Computed ionisation energy, band gap and electron affinity for films with (001) faces

Each of the 12 films with (001) faces in the table was calculated with LDA using CP2K, and the columns give their ionisation energy, band gap and electron affinity. These calculations start from structures relaxed with r2SCAN, not with the method used for the properties themselves.

| crystal | crystal structure | film | ionisation energy (eV) | band gap (eV) | electron affinity (eV) |
|---|---|---|---|---|---|
| Cs2Se(001) | Pnma | 21.4 Å | 2.969 | 1.430 | 1.54 |
| KNaTe(001) | Pnma | 9.2 Å | 3.709 | 1.747 | 1.96 |
| CaSe(001) | rock salt | 14.7 Å | 5.068 | 2.071 | 3.00 |
| Na4ZnCdS4(001) | I222 | 10.9 Å | 4.953 | 1.916 | 3.04 |
| CsAgCl2(001) | Cmcm | 5.5 Å | 5.596 | 2.557 | 3.04 |
| ScGaO3(001) | Pnma | 10.0 Å | 6.759 | 2.780 | 3.98 |
| Na3SbS4(001) | I-43m | 10.7 Å | 6.228 | 1.876 | 4.35 |
| CaMoO4(001) | I4_1/a | 8.5 Å | 7.749 | 3.299 | 4.45 |
| TiO2(001) | C2/m | 18.8 Å | 7.247 | 2.418 | 4.83 |
| AgBr(001) | rock salt | 14.2 Å | 5.722 | 0.498 | 5.22 |
| Rb2CuBr2Cl2(001) | Cmce | 10.7 Å | 6.233 | 0.498 | 5.74 |
| GeO2(001) | rutile | 7.2 Å | 7.038 | 0.447 | 6.59 |

Of the crystals listed, GeO2(001) has the largest electron affinity, 6.59 eV, and Cs2Se(001) the smallest, 1.54 eV. Crystals with a larger electron affinity tend to have a higher ionisation energy as well, although the trend is not without exceptions. The trend does not hold for AgBr(001) and ScGaO3(001). With 5.22 eV, AgBr(001) has the larger electron affinity (against 3.98 eV for ScGaO3(001)), but its ionisation energy is lower: 5.722 eV against 6.759 eV. A further exception is found for Rb2CuBr2Cl2(001) and CaMoO4(001). The electron affinity of Rb2CuBr2Cl2(001) is larger (5.74 eV against 4.45 eV), yet its ionisation energy is lower (6.233 eV against 7.749 eV).